Computed maximum zone-centre phonon frequency without LO shift, Grüneisen parameter, linear thermal expansion coefficient at 300 K and formation energy for crystals that contain aluminium

The maximum zone-centre phonon frequency without LO shift, Grüneisen parameter, linear thermal expansion coefficient at 300 K and formation energy shown here for 7 crystals that contain aluminium come from PBEsol calculations run in VASP.

| crystal | max. phonon at Γ, no LO shift (cm⁻¹) | Grüneisen parameter at 300 K | linear thermal expansion at 300 K (×10⁻⁶/K) | formation energy (eV/atom) |
|---|---|---|---|---|
| Al2Pd (antifluorite) | 283.5 | 1.54 | 9.62 | -0.613 |
| Al3Cu (P4/mmm) | 289.0 | 2.00 | 17.63 | -0.101 |
| NbAlRu2 (Heusler) | 308.4 | 1.75 | 6.07 | -0.639 |
| Al2CuIr (P-6m2) | 351.6 | 2.01 | 11.62 | -0.365 |
| Al2InAsP2 (I-4m2) | 418.3 | 0.53 | 3.77 | -0.397 |
| TiAlN2 (P4/mmm) | 602.0 | 1.84 | 7.42 | -1.519 |
| ScAlN2 (C2/m) | 711.5 | 1.31 | 5.98 | -1.630 |

The linear thermal expansion coefficient at 300 K ranges from 3.77 ×10⁻⁶/K for Al2InAsP2 up to 17.63 ×10⁻⁶/K for Al3Cu. Crystals with a larger Grüneisen parameter tend to have a larger linear thermal expansion coefficient at 300 K as well. NbAlRu2 and Al2Pd go against the trend. With 1.75 against 1.54, NbAlRu2 has the larger Grüneisen parameter, yet its linear thermal expansion coefficient at 300 K of 6.07 ×10⁻⁶/K is smaller than the 9.62 ×10⁻⁶/K of Al2Pd.